Computed distance to the site's neighbours and substitution energy for point defects in crystals that contain titanium

The table lists 19 point defects in crystals that contain titanium with their distance to the site's neighbours and substitution energy. All values come from MACE-MPA-0 calculations run in MACE.

```
crystal      crystal structure                            defect  mean distance to neighbours (Å)  substitution energy (eV)
Ti4AlGaC2                P-6m2         N-doped, cell of 32 atoms                           2.0950                    -1.814
TiSi2                     Fddd        Zr-doped, cell of 36 atoms                           2.7414                     0.351
Ti2Al2RhRu3             P4/mmm        Pd-doped, cell of 32 atoms                           2.8565                     0.613
TiSi4C5                     Cm        Al-doped, cell of 30 atoms                           2.0505                     0.674
HfTiPb2O6                 Amm2        Zr-doped, cell of 40 atoms                           2.1226                     0.764
Ti2NbAlC2                 P3m1         W-doped, cell of 48 atoms                           2.2126                     1.069
TiSe2                        –  V-doped, sheet, cell of 36 atoms                           2.5462                     1.277
Ti3Sn                 P6_3/mmc        Cd-doped, cell of 24 atoms                           2.9468                     1.380
TiNb2N3                   Cmcm         V-doped, cell of 24 atoms                           2.1716                     1.907
Ba2TiSnO6                Fm-3m        Bi-doped, cell of 40 atoms                           2.2193                     2.459
TiN                  rock salt         P-doped, cell of 32 atoms                           2.2708                     2.614
HfTi3O8                   C222        Cl-doped, cell of 36 atoms                           2.4654                     3.014
TiTaNbC3                  P3m1        Mn-doped, cell of 24 atoms                           2.1772                     3.084
Ti4CN                    I-4m2         B-doped, cell of 30 atoms                           2.1542                     3.099
ZrHfTiN3                  P3m1        Mn-doped, cell of 24 atoms                           2.2349                     3.166
Ti3CN2                   P-3m1        Cl-doped, cell of 24 atoms                           2.3679                     3.711
TiTa2C3                  P-3m1        Ge-doped, cell of 24 atoms                           2.4231                     4.077
ZrTi3O8                   C222        In-doped, cell of 36 atoms                           2.1677                     5.547
TiSiO4                      P2        In-doped, cell of 36 atoms                           2.0315                     6.465
```

In the table, In-doped TiSiO4 has the highest substitution energy. That value is 6.465 eV. At the other end sits N-doped Ti4AlGaC2, with -1.814 eV. For these crystals, the substitution energy and the distance to the site's neighbours show no clear link.